Band gap, ionisation energy and electron affinity across films that contain tin

The following table collects calculated values of the band gap, ionisation energy and electron affinity for 11 films that contain tin. Each value was obtained with LAK, as implemented in VASP. Before these calculations, all structures were relaxed with PBEsol.

```
crystal,crystal structure,film,band gap (eV),ionisation energy (eV),electron affinity (eV)
GeSnTe2(010),Cm,4.3 Å,0.524,4.27,3.75
SiSn(110),zinc blende,"10.6 Å, H-capped",1.616,4.75,3.13
Ge2SnS3(11-20),P3m1,7.7 Å,1.226,4.87,3.64
Sn3Se2S(10-10),P-3m1,3.6 Å,0.244,4.37,4.12
SnF2(111),fluorite,6.7 Å,4.064,5.65,1.58
SnO2(0001),P3_221,10.4 Å,2.296,7.67,5.38
PbSnS2(10-10),R-3m,4.8 Å,1.134,4.92,3.79
HfSnO4(010),Cmmm,13.6 Å,2.508,7.72,5.21
MgGe3SnO8(100),–,"10 Å, Sn at the surface",4.000,6.35,2.35
SnS(110),rock salt,8.1 Å,1.238,4.68,3.44
Sn2SeS(11-20),R-3m,8.3 Å,1.081,4.61,3.53
```

The ionisation energy and the band gap tend to increase together. The tendency does not hold for SnO2(0001) and SnF2(111): SnO2(0001) has the higher ionisation energy, 7.67 eV against 5.65 eV, but a smaller band gap, 2.296 eV against 4.064 eV. The tendency is broken once more by PbSnS2(10-10) in comparison with SiSn(110). Of the two, PbSnS2(10-10) shows the higher ionisation energy, 4.92 eV as opposed to 4.75 eV. Its band gap of 1.134 eV is smaller than that of SiSn(110), which is 1.616 eV. The band gap ranges from 0.244 eV for Sn3Se2S(10-10) to 4.064 eV for SnF2(111). Among the 3 entries that contain oxygen, the mean band gap is 2.935 eV. Among the other entries, it is 1.391 eV.